What follows is a table of 7 crystals that contain titanium with their mean nearest-neighbour distance and minimum direct gap, each value calculated with r2SCAN in VASP.

| crystal | mean nearest-neighbour distance (Å) | minimum direct gap (eV) |
|---|---|---|
| MgTiN2 (P3m1) | 2.022 | 2.12 |
| SrTi2SnO6 (Amm2) | 1.980 | 2.17 |
| ZrTi3O8 (Pmmm) | 1.973 | 2.23 |
| LiLaTi2O6 (I-42m) | 2.048 | 2.54 |
| BaSrZrTiO6 (P4mm) | 2.157 | 2.60 |
| Ca2ZrTiO6 (I4/m) | 2.067 | 3.34 |
| TiSnO4 (Pnc2) | 1.919 | 3.49 |

Of all the crystals in the table, BaSrZrTiO6 has the largest mean nearest-neighbour distance, at 2.157 Å, while TiSnO4 has the smallest, at 1.919 Å. I looked for a link between the mean nearest-neighbour distance and the minimum direct gap, but within this table there is none that stands out.